The calculations used PBE+D3(BJ) in Quantum ESPRESSO 7.5 and cover 11 crystals that contain zinc. For each, the table gives the volume per atom and density.

```
crystal	structure	volume per atom (Å³)	density (g/cm³)
ZnCdSe2	R3m	25.4	5.49
Zn2AsBr	R3m	24.8	4.77
ZnCd2Cl6	P-3m1	23.8	3.89
ZnCdCl4	C2/m	23.2	3.81
Zn2PBr	R3m	23.1	4.34
ZnSe2	P6_3/mmc	20.1	6.14
ZnAl2S4	R3m	19.1	3.08
ZnCdO2	P3m1	14.2	6.13
CaZnF4	Cmmm	13.9	3.62
MgZnO2	Pmc2_1	12.0	4.23
ZnSiN2	R3m	10.5	4.81
```

Of all crystals listed, ZnSe2 has the highest density (6.14 g/cm³), while ZnAl2S4 has the lowest density (3.08 g/cm³). The volume per atom does not follow the density in any clear way here. The relation used here is density = mean atomic mass / volume per atom. With u and Å³ as units, the result times 1.6605 is the density in g/cm³. With density values of 4.77 g/cm³ and 4.81 g/cm³, Zn2AsBr and ZnSiN2 are close in density. Their volume per atom values, 24.8 Å³ and 10.5 Å³, are clearly apart.